Calculations with PBE+D4 in VASP 6.6.1 give the density of states near the Fermi level and work function of the 10 films with (11-20) faces collected in the table. The geometries were not relaxed with the method used here but beforehand with PBEsol.

| crystal | crystal structure | film | DOS within 0.2 eV of the Fermi level (states/eV per atom) | work function (eV) |
|---|---|---|---|---|
| SrLa(11-20) | – | 12 Å, Sr at the surface | 1.9 | 2.5 |
| SrAl2Si2(11-20) | P-3m1 | 6.3 Å | 0.2 | 3.8 |
| BaSr2La3(11-20) | – | 12 Å, Ba at the surface | 2.1 | 2.3 |
| ZnCuS2(11-20) | P3m1 | 7.3 Å | 0.5 | 5.8 |
| Ba2Ca3Al5Si5(11-20) | – | 10 Å, Ba at the surface | 0.5 | 3.1 |
| Si3C(11-20) | R3m | 10.0 Å | 0.3 | 4.7 |
| Sr2CaLa3(11-20) | – | 12 Å, Ca at the surface | 1.9 | 2.8 |
| CaAlSi(11-20) | – | 10 Å, Ca at the surface | 0.5 | 4.1 |
| CaAl2Si2(11-20) | P-3m1 | 6.2 Å | 0.3 | 4.2 |
| NaSr2La3(11-20) | – | 12 Å, Na at the surface | 1.6 | 2.9 |

No crystal in the table exceeds ZnCuS2(11-20) in work function, which reaches 5.8 eV there, and none falls below BaSr2La3(11-20), at 2.3 eV. There is a tendency for work function and density of states near the Fermi level to run in opposite directions: a larger work function generally comes with a lower density of states near the Fermi level. Compare ZnCuS2(11-20) with SrAl2Si2(11-20). The work function of ZnCuS2(11-20) is 5.8 eV, that of SrAl2Si2(11-20) 3.8 eV, and yet the density of states near the Fermi level of ZnCuS2(11-20) (0.5 states/eV per atom) is higher than that of SrAl2Si2(11-20) (0.2 states/eV per atom). The mean work function is 2.6 eV for the 4 crystals that contain lanthanum and 4.3 eV for the rest of the table.